### Results of a calculation of maximum zone-centre phonon frequency without LO shift, elastic constant C11 and mean nearest-neighbour distance for crystals of two elements

We calculated the maximum zone-centre phonon frequency without LO shift, elastic constant C11 and mean nearest-neighbour distance of 9 crystals of two elements with SevenNet-0 as implemented in SevenNet, and the table that follows reports the values obtained.

| crystal | max. phonon at Γ, no LO shift (cm⁻¹) | C11 (GPa) | mean nearest-neighbour distance (Å) |
|---|---|---|---|
| CrBe12 (I4/mmm) | 800.7 | 281.5 | 2.14 |
| Cu2O (Pn-3m) | 570.0 | 107.9 | 1.85 |
| Co3Cu2 (P-3m1) | 274.9 | 163.2 | 2.35 |
| V2Ni (antifluorite) | 256.7 | 198.3 | 2.41 |
| CoMo2 (I4/mcm) | 254.8 | 308.8 | 2.48 |
| CuRu (P4/mmm) | 239.4 | 258.9 | 2.59 |
| ZnS (zinc blende) | 233.3 | 98.6 | 2.36 |
| Nb2Au3 (I4/mmm) | 220.1 | 153.9 | 2.92 |
| Ge3As4 (Fd-3m) | 205.9 | 66.1 | 2.57 |

The maximum zone-centre phonon frequency without LO shift spans a range from 205.9 cm⁻¹ for Ge3As4 up to 800.7 cm⁻¹ for CrBe12. The mean nearest-neighbour distance and the maximum zone-centre phonon frequency without LO shift broadly move in opposite directions, so that crystals whose mean nearest-neighbour distance is larger usually have a lower maximum zone-centre phonon frequency without LO shift. An exception to the trend appears when CoMo2 is compared with ZnS. The mean nearest-neighbour distance of CoMo2, 2.48 Å, is larger than that of ZnS, 2.36 Å, and still its maximum zone-centre phonon frequency without LO shift is higher, 254.8 cm⁻¹ against 233.3 cm⁻¹.